I calculated the band gap and maximum lasting d-shell moment of 10 crystals that contain lanthanum with PBEsol+DMFT, using w2dynamics 1.1.5 on the bands of Quantum ESPRESSO 7.5, and the table lists the results. The structures used here had been relaxed beforehand with HSE06, not with the method of the calculations themselves. DMFT describes the paramagnet at 600 K. Mean atomic masses are taken from the formula of each crystal. They are not calculated results.

| crystal | structure | band gap (eV) | max. lasting moment of a d shell (μB) | mean atomic mass (u) |
|---|---|---|---|---|
| La2InFeO6 | R-3 | 3.8 | 4.687 | 54.4 |
| La2MnCdO6 | R-3 | 2.3 | 2.968 | 54.1 |
| La2MgMnO6 | R-3 | 2.6 | 2.919 | 45.3 |
| Ba2LaRuO6 | R-3 | 1.2 | 2.389 | 61.1 |
| Ba2LaRuO6 | P-1 | 1.3 | 2.384 | 61.1 |
| La2TiInO6 | R-3 | 1.1 | 0.919 | 53.7 |
| La2NiSe4 | I4/mmm | 0.0 | 0.547 | 93.2 |
| La2NiS4 | I4/mmm | 0.0 | 0.536 | 66.4 |
| La2TaNbS8 | C2 | 0.8 | 0.073 | 67.3 |
| LaNbS4 | C2/c | 0.7 | 0.000 | 60.0 |

I see a general tendency for the maximum lasting d-shell moment to be larger in crystals whose band gap is larger. The tendency does not hold for La2TaNbS8 and La2NiSe4: with 0.8 eV the band gap of La2TaNbS8 is larger than the 0.0 eV of La2NiSe4, while the maximum lasting d-shell moment of La2TaNbS8, 0.073 μB, is smaller than that of La2NiSe4, 0.547 μB.